## Calculated densities of states near the Fermi level for crystals that contain gallium

For 9 crystals that contain gallium, the table reports the densities of states near the Fermi level. These are calculated values: VASP was used with r2SCAN throughout. Structural relaxation was done beforehand with PBE, and the values here were calculated on those structures. The mean atomic mass in the table is not a result of the calculations. It follows directly from the chemical formula.

```
crystal              mean atomic mass (u)  DOS within 0.2 eV of the Fermi level (states/eV per atom)
AlGaAsN (Pmm2)                       46.4                                                      0.133
GaSb (I-4m2)                         95.7                                                      0.367
Cr3Ga2W3 (Pmm2)                     105.9                                                      0.605
Zn2GaNi3 (P4/mmm)                    62.8                                                      0.494
Ga2Au (I4/mcm)                      112.1                                                      0.329
Ti2AlGa (Cmmm)                       48.1                                                      0.737
Ga2InAu2 (P6_3/mmc)                 129.6                                                      0.342
LaGa2Pd (Cmmm)                       96.2                                                      0.534
AlGa2BiP4 (Pm)                       62.4                                                      0.063
```

Of all crystals in the table, Ti2AlGa has the highest density of states near the Fermi level (0.737 states/eV per atom) and AlGa2BiP4 the lowest (0.063 states/eV per atom). In this table, the density of states near the Fermi level and the mean atomic mass show no clear relation to each other.